Using r2SCAN within VASP 6.6.1, we calculated the density of states near the Fermi level and surface energy of 12 films with (010) faces that contain silicon. The results are collected in the table.

| crystal | crystal structure | film | DOS within 0.2 eV of the Fermi level (states/eV per atom) | surface energy (J/m²) |
|---|---|---|---|---|
| PdPtSi(010) | Amm2 | 3.7 Å | 0.42 | 1.832 |
| Ti2Ni2SiGe(010) | P2_1/m | 3.7 Å | 0.75 | 2.212 |
| NiPt3Si4(010) | P2_1/m | 8.8 Å | 0.34 | 1.648 |
| CoNiSiGe(010) | Pmc2_1 | 5.8 Å | 0.43 | 2.184 |
| TiIrSi2(010) | Pmc2_1 | 9.3 Å | 0.61 | 1.645 |
| ZrTiSi4(010) | P-1 | 15.1 Å | 0.35 | 1.671 |
| W2MoSi4Ge2(010) | C2/m | 4.6 Å | 0.52 | 2.056 |
| Ta2WMoSi8(010) | Cmm2 | 4.0 Å | 0.83 | 2.284 |
| MoSiGe(010) | Fdd2 | 4.4 Å | 0.71 | 1.764 |
| Si2GeSnC2(010) | Cm | 5.1 Å | 0.34 | 1.512 |
| NiSi(010) | Pmmn | 16.4 Å | 0.29 | 1.769 |
| Pd5PtSi3(010) | Amm2 | 22.2 Å | 0.20 | 1.540 |

The highest density of states near the Fermi level in the table, 0.83 states/eV per atom, belongs to Ta2WMoSi8(010), and the lowest, 0.20 states/eV per atom, to Pd5PtSi3(010). The density of states near the Fermi level generally follows the surface energy, being higher in crystals whose surface energy is higher.

A counterexample is given by NiSi(010) and TiIrSi2(010). With a surface energy of 1.769 J/m², NiSi(010) exceeds TiIrSi2(010) (1.645 J/m²) in this respect, but its density of states near the Fermi level, 0.29 states/eV per atom, is lower than the 0.61 states/eV per atom found for TiIrSi2(010). Crystals that contain molybdenum, 3 in number, show a mean density of states near the Fermi level of 0.69 states/eV per atom, whereas the others show a mean of 0.41 states/eV per atom. Although TiIrSi2(010) and ZrTiSi4(010) have nearly the same surface energy (1.645 J/m² and 1.671 J/m²), their density of states near the Fermi level differs clearly, at 0.61 states/eV per atom and 0.35 states/eV per atom.